This table covers 12 crystals of space group Pmmm. For each, it gives the bulk modulus, shear modulus, density and mean nearest-neighbour distance, calculated with PET-MAD-S 1.6 in UPET.

```
crystal,bulk modulus (GPa),shear modulus (GPa),density (g/cm³),mean nearest-neighbour distance (Å)
RbPbIBrCl,19.7,8,4.19,3.1666
CsPbICl2,17.4,5,4.33,3.1361
ZrTaGe2,129.8,59,9.70,2.6971
Ti2TaNbRu4,164.8,74,10.50,2.6949
HfTiV2Si4,137.4,42,6.41,2.5453
Sc2PBr2Cl,63.1,39,3.53,2.6130
Ta5NbC6,250.0,137,13.30,2.2250
CsCdIF2,36.1,14,5.13,2.6241
TiNbSi2,139.8,57,5.41,2.5902
CsPbIF2,26.2,5,5.36,2.8250
Ti3TaSi4,139.4,63,6.14,2.5872
Ti2AlCu,115.8,58,5.20,2.6757
```

Crystals with a higher density tend to have a higher bulk modulus. ZrTaGe2 and TiNbSi2 go against this trend. The density of ZrTaGe2 is higher (9.70 g/cm³ against 5.41 g/cm³). Yet its bulk modulus is lower: 129.8 GPa against 139.8 GPa. The density of TiNbSi2 (5.41 g/cm³) is close to that of CsPbIF2 (5.36 g/cm³). The bulk modulus, however, is 139.8 GPa for TiNbSi2 and 26.2 GPa for CsPbIF2.